### Change in volume per atom and distance to the site's neighbours across indium-doped crystals

Below are 10 indium-doped crystals. For each one, the table gives change in volume per atom and distance to the site's neighbours. The values come from r2SCAN calculations in VASP 6.6.1.

| crystal | crystal structure | defect | change in volume (%) | mean distance to neighbours (Å) |
|---|---|---|---|---|
| MgTe | wurtzite | In-doped, cell of 36 atoms | 1.25 | 2.99 |
| Cd2TeSe | P-4m2 | In-doped, cell of 32 atoms | 0.99 | 2.82 |
| IrSn2 | fluorite | In-doped, cell of 24 atoms | 0.07 | 2.80 |
| Ge | P6_3/mmc | In-doped, cell of 32 atoms | 1.47 | 2.56 |
| AlCo2Si2 | P-3m1 | In-doped, cell of 45 atoms | 1.59 | 2.46 |
| Al4Ga2P3N3 | P3m1 | In-doped, cell of 48 atoms | 1.06 | 2.42 |
| AlN | wurtzite | In-doped, cell of 36 atoms | 2.47 | 2.10 |
| ZnSnO3 | R3c | In-doped, cell of 40 atoms | 2.54 | 2.10 |
| Ge2SiN4 | P2_1/m | In-doped, cell of 28 atoms | 3.59 | 2.04 |
| Si3Ge3N8 | Pm | In-doped, cell of 28 atoms | 3.40 | 2.02 |

Compare change in volume per atom and distance to the site's neighbours. In most cases, the crystal with the larger change in volume per atom has the smaller distance to the site's neighbours. Compare In-doped MgTe with In-doped IrSn2. In-doped MgTe has the larger change in volume per atom: 1.25 % against 0.07 %. Its distance to the site's neighbours is larger, though: 2.99 Å against 2.80 Å. Group the crystals. 4 of them contain nitrogen, with a mean distance to the site's neighbours of 2.15 Å. The others give a mean of 2.62 Å.